## Point defects in crystals that contain zirconium: change in volume per atom and distance to the site's neighbours

The values below are calculated, not measured. They give the change in volume per atom and distance to the site's neighbours of 13 point defects in crystals that contain zirconium, from PET-OMat-S runs in UPET.

| crystal | crystal structure | defect | change in volume (%) | mean distance to neighbours (Å) |
|---|---|---|---|---|
| LiYZrHf | P3m1 | 25% Ta | −1.837 | 3.1606 |
| Zr2Co6Cu6P7 | Pm | 7.14% C | −1.710 | 2.1744 |
| Zr2BC | R-3m | Ta-doped, cell of 28 atoms | −1.507 | 2.3229 |
| Zr2HfTi2N5 | C2/m | 25% Ta | −1.338 | 2.2144 |
| Zr3HfO8 | Pmm2 | 12.5% F | −0.577 | 2.2128 |
| Zr3Ti3C2N4 | Pmm2 | 16.7% Hf | −0.333 | 2.2157 |
| Zr2TiPtSi4 | Pm | 6.25% Zn | 0.022 | 2.6964 |
| ZrHf | R-3m | 6.25% Sc | 0.204 | 3.2184 |
| ZrHfTi2Si4 | Pm | 6.25% As | 0.412 | 2.6826 |
| ZrSi2Ge3N8 | Imm2 | Ga-doped, cell of 28 atoms | 0.498 | 2.0754 |
| ZrTiO4 | Pmn2_1 | Nb-doped, cell of 24 atoms | 2.163 | 1.9738 |
| ZrO2 | Ccce | 25% Y, +1.5% biaxial strain in the (110) plane | 2.601 | 2.2663 |
| ZrHf5N6 | P-6m2 | 16.7% B | 3.239 | 2.3354 |

The change in volume per atom ranges from −1.837 % for LiYZrHf with 25% Ta to 3.239 % for ZrHf5N6 with 16.7% B. Knowing the distance to the site's neighbours of a crystal here does not tell us much about its change in volume per atom. The mean change in volume per atom is 1.396 % for the 3 crystals that contain oxygen, and −0.235 % for the rest.